Using r2SCAN in VASP, minimum direct gaps were calculated for 7 crystals that contain sulfur, and the table gives the results. All structures come from an earlier relaxation with PBE, a different method. Mean atomic masses are taken from the formula and are not results of the calculations.

```
crystal            mean atomic mass (u)  minimum direct gap (eV)
Cs2Al2SO3 (R-3m)                     50                    4.150
Ba2SI2 (Ibam)                       112                    3.027
CaZn6CdS8 (P-42m)                    50                    2.361
HfPbSO2 (P4/mmm)                     90                    1.887
BaAg2S2 (P-3m1)                      83                    1.265
Ag6TeSI2 (C2)                       106                    0.940
Zn2Cd4TeS5 (P3m1)                    72                    0.656
```

Here, knowing the mean atomic mass of a crystal says little about its minimum direct gap. Looking at the minimum direct gap alone, the range runs from 0.656 eV for Zn2Cd4TeS5 to 4.150 eV for Cs2Al2SO3.